Calculated substitution energy and density of states near the Fermi level of tungsten-doped crystals

The substitution energy and density of states near the Fermi level of 6 tungsten-doped crystals were calculated with PBE in GPAW 26.7.0 and are tabulated below.

| crystal | crystal structure | defect | substitution energy (eV) | DOS within 0.4 eV of the Fermi level (states/eV per atom) |
|---|---|---|---|---|
| MoSiGe | I4mm | W-doped, cell of 27 atoms | 0.56 | 0.2 |
| Ti3V2Ge3 | P6_3/mcm | W-doped, cell of 32 atoms | 0.81 | 0.8 |
| Ta2NbC3 | Immm | W-doped, cell of 30 atoms | 1.65 | 0.3 |
| NaFeAs | P4/nmm | W-doped, cell of 24 atoms | 2.19 | 0.7 |
| TiGa5Co | P4/mmm | W-doped, cell of 28 atoms | 2.80 | 0.5 |
| NaAg2 | cubic Laves | W-doped, cell of 24 atoms | 5.54 | 0.5 |

The substitution energy ranges from 0.56 eV for W-doped MoSiGe to 5.54 eV for W-doped NaAg2. Density of states near the Fermi level and substitution energy are not clearly related in these crystals.